Calculated band gap and formation energy for crystals of 5 elements

This table covers 16 crystals of 5 elements. Listed are band gap and formation energy, calculated at the PBE level with Quantum ESPRESSO. Mean atomic mass comes directly from the chemical formula, not from the calculations.

```json
[
  {"crystal": "ZrHfNbCN2", "structure": "Pmmn", "mean atomic mass (u)": 67, "band gap (eV)": 0.000, "formation energy (eV/atom)": -1.288},
  {"crystal": "NaLaZrHfO6", "structure": "I-4", "mean atomic mass (u)": 53, "band gap (eV)": 3.875, "formation energy (eV/atom)": -3.206},
  {"crystal": "Ta2PtWSi3Ge", "structure": "Pm", "mean atomic mass (u)": 112, "band gap (eV)": 0.000, "formation energy (eV/atom)": -0.146},
  {"crystal": "AlGaInSbAs2", "structure": "Pmm2", "mean atomic mass (u)": 81, "band gap (eV)": 0.000, "formation energy (eV/atom)": -0.245},
  {"crystal": "SrCaTi4Pb2O12", "structure": "I4/mmm", "mean atomic mass (u)": 46, "band gap (eV)": 1.919, "formation energy (eV/atom)": -2.690},
  {"crystal": "Co2NiPdSi3Ge", "structure": "Pm", "mean atomic mass (u)": 55, "band gap (eV)": 0.000, "formation energy (eV/atom)": -0.423},
  {"crystal": "Al3Ga3Bi2SbAs3", "structure": "Cm", "mean atomic mass (u)": 88, "band gap (eV)": 0.000, "formation energy (eV/atom)": -0.182},
  {"crystal": "MgZnIn4N4F4", "structure": "F-43m", "mean atomic mass (u)": 49, "band gap (eV)": 0.000, "formation energy (eV/atom)": -0.787},
  {"crystal": "SrCaHfRuO6", "structure": "F-43m", "mean atomic mass (u)": 50, "band gap (eV)": 0.000, "formation energy (eV/atom)": -2.499},
  {"crystal": "AlGaIn4As2P4", "structure": "Cm", "mean atomic mass (u)": 69, "band gap (eV)": 0.398, "formation energy (eV/atom)": -0.299},
  {"crystal": "CsKSnH6O6", "structure": "R3", "mean atomic mass (u)": 26, "band gap (eV)": 3.442, "formation energy (eV/atom)": -1.304},
  {"crystal": "CsScWMoO8", "structure": "P3m1", "mean atomic mass (u)": 49, "band gap (eV)": 3.831, "formation energy (eV/atom)": -2.491},
  {"crystal": "Al2GaInCu4O8", "structure": "P2/m", "mean atomic mass (u)": 39, "band gap (eV)": 1.099, "formation energy (eV/atom)": -1.577},
  {"crystal": "AlGaIn8As8P2", "structure": "Pm", "mean atomic mass (u)": 84, "band gap (eV)": 0.000, "formation energy (eV/atom)": -0.255},
  {"crystal": "Zn4Cd4TeSeS6", "structure": "Fmm2", "mean atomic mass (u)": 69, "band gap (eV)": 0.801, "formation energy (eV/atom)": -0.650},
  {"crystal": "YAl2InAs4N8", "structure": "Cm", "mean atomic mass (u)": 42, "band gap (eV)": 0.000, "formation energy (eV/atom)": -0.068}
]
```

Values of formation energy range from -3.206 eV/atom for NaLaZrHfO6 to -0.068 eV/atom for YAl2InAs4N8. Crystals with a higher formation energy mostly have a smaller band gap. An exception: Zn4Cd4TeSeS6 has a formation energy of -0.650 eV/atom against -2.499 eV/atom for SrCaHfRuO6, so the higher value, but a band gap of 0.801 eV against 0.000 eV, which is larger. Another exception: AlGaIn4As2P4 has a higher formation energy than ZrHfNbCN2 (-0.299 eV/atom versus -1.288 eV/atom), while its band gap is larger (0.398 eV versus 0.000 eV). For SrCaHfRuO6 and CsScWMoO8, formation energy is nearly equal at -2.499 eV/atom and -2.491 eV/atom, while band gap differs clearly, 0.000 eV against 3.831 eV. The 6 entries that contain oxygen have an average formation energy of -2.295 eV/atom, compared with -0.434 eV/atom for all other entries.

Calculations with PBE usually give band gaps below the measured ones. Not every crystal here is known to be makeable, since calculations of this kind do not show that. Some exist only on paper.